Calculated values of change in volume per atom and density of states near the Fermi level: point defects in crystals that contain silicon

The table lists the change in volume per atom and density of states near the Fermi level of 9 point defects in crystals that contain silicon, calculated with rev-vdW-DF2 in VASP 6.6.1.

```
crystal     crystal structure                      defect  change in volume (%)  DOS within 0.4 eV of the Fermi level (states/eV per atom)
Si2GeSnC2                P3m1                      25% Ga                  -0.5                                                      0.129
CdSiGe2Te5               P3m1  Li-doped, cell of 36 atoms                  -1.5                                                      0.536
Si3Ge5Sn3C               P3m1                      20% Al                   1.3                                                      0.195
Si4Ge3Sn                 P3m1                    6.25% Al                   0.6                                                      0.096
PtSiSnC                   R3m                    12.5% As                  -2.0                                                      0.252
SiPbSe3                   R3m                      25% Ga                  -0.5                                                      0.148
Si2GeSn                  P3m1                      25% Ga                   1.4                                                      0.222
Si2Ge5Sn                 P3m1  As-doped, cell of 32 atoms                  -1.0                                                      0.172
Cr2SiTe6                P-3m1                    12.5% Al                   0.3                                                      0.547
```

In this table there is no clear relation between the density of states near the Fermi level and the change in volume per atom. The change in volume per atom ranges from -2.0 % for PtSiSnC with 12.5% As to 1.4 % for Si2GeSn with 25% Ga.